# Effective electron mass and minimum direct gap of crystals that contain selenium

Calculations with LDA+SOC in GPAW 26.7.0 gave the effective electron mass and minimum direct gap of 9 crystals that contain selenium. The table below shows the results. The calculations used structures relaxed beforehand with PBEsol.

```
crystal   structure  electron mass (mₑ)  minimum direct gap (eV)
Zn3TeSe2      I-4m2                0.07                      0.6
ZnBeTeSe       P3m1                0.19                      0.8
CaZnTeSe       P3m1                0.11                      1.0
Na2Se         Pn-3m                0.28                      1.2
RbAu3Se2      P-3m1                0.30                      1.3
Ag2Se         Pn-3m                0.26                      1.3
Au2Se         Pn-3m                0.36                      1.4
Mg3TeSe2      I-4m2                0.18                      1.7
Li2Se         Pn-3m                0.35                      2.5
```

The smallest minimum direct gap is found for Zn3TeSe2, with 0.6 eV. The largest is found for Li2Se, with 2.5 eV. The table shows a tendency. The larger the minimum direct gap, the larger the effective electron mass, in most cases.

Compare Mg3TeSe2 and Na2Se. The minimum direct gap is 1.7 eV for Mg3TeSe2 and 1.2 eV for Na2Se. The effective electron mass is 0.18 mₑ for Mg3TeSe2 and 0.28 mₑ for Na2Se. So Mg3TeSe2 has the larger minimum direct gap but the smaller effective electron mass. The mean minimum direct gap is 0.8 eV for the 3 crystals that contain zinc. It is 1.6 eV for the rest.